Minimum optical phonon frequency, maximum zone-centre phonon frequency without LO shift and volume per atom in a set of crystals that contain selenium

All 12 crystals that contain selenium in the table were run with PBE+D3(BJ) in CP2K, and the columns give minimum optical phonon frequency, maximum zone-centre phonon frequency without LO shift and volume per atom.

```
crystal	structure	min. optical phonon at Γ (cm⁻¹)	max. phonon at Γ, no LO shift (cm⁻¹)	volume per atom (Å³)
AlInSe3	P6_3/mmc	-88	356	24.347
CdPbTeSe	Pmm2	13	163	37.542
Hg2TeSe	P3m1	13	161	32.779
Cd2PbSe3	I-4m2	15	178	32.512
Ge2SeS3	P3m1	32	388	20.060
CdSnTeSe	Pmm2	41	131	28.192
AlBiSe3	R3c	49	292	24.827
Sb2Te2Se	R-3m	52	183	30.327
Sb2TeSe2	R3m	54	191	28.215
CdCu2SnSe4	I-42m	55	220	24.496
LiAlSe2	R3m	56	467	22.426
Li2Se	antifluorite	308	386	16.950
```

There is a tendency for maximum zone-centre phonon frequency without LO shift and volume per atom to move in opposite directions: where the maximum zone-centre phonon frequency without LO shift is higher, the volume per atom is usually smaller. Compare Cd2PbSe3 with CdSnTeSe: Cd2PbSe3 has the higher maximum zone-centre phonon frequency without LO shift, 178 cm⁻¹ against 131 cm⁻¹, while its volume per atom of 32.512 Å³ is larger than the 28.192 Å³ of CdSnTeSe. The same thing happens with LiAlSe2 and Li2Se. Although LiAlSe2 has a higher maximum zone-centre phonon frequency without LO shift (467 cm⁻¹ vs. 386 cm⁻¹), its volume per atom is larger, with 22.426 Å³ for LiAlSe2 against 16.950 Å³ for Li2Se. In the table above, any negative phonon frequency should be read as an imaginary one. That tells you the structure is not stable as it stands.